# Crystals of space group Immm and their minimum direct gaps

So far, 12 crystals of space group Immm have been calculated with HSE06 in VASP 6.6.1, and their minimum direct gaps are listed in the table. The crystal structures used here had been relaxed beforehand with PBE. The mean atomic mass is not a calculated result but follows from the formula.

```
crystal  minimum direct gap (eV)  mean atomic mass (u)
Si3GeO8                      5.4                  23.7
Sc2AlN3                      2.9                  26.5
Mg2ZnO3                      5.0                  27.0
Mg4CdO5                      4.3                  29.0
TiGe3O8                      3.4                  32.8
YSc2N3                       1.6                  36.8
HfGe3O8                      3.1                  43.7
TiSn3O8                      3.4                  44.3
InPS3                        2.7                  48.4
LuSc2N3                      1.7                  51.2
Rb2PtS2                      3.0                  86.0
Pb5Se4S                      0.9                 138.4
```

Looking across the table, mean atomic mass tends to fall as minimum direct gap rises, although the trend is not strict. The trend does not hold for Rb2PtS2 and YSc2N3. Although Rb2PtS2 has the larger minimum direct gap (3.0 eV against 1.6 eV), its mean atomic mass is higher: 86.0 u against 36.8 u. The 6 crystals that contain oxygen have a mean minimum direct gap of 4.1 eV, and the others one of 2.1 eV. At 5.4 eV, the minimum direct gap of Si3GeO8 is the largest in the set, while Pb5Se4S comes lowest with 0.9 eV.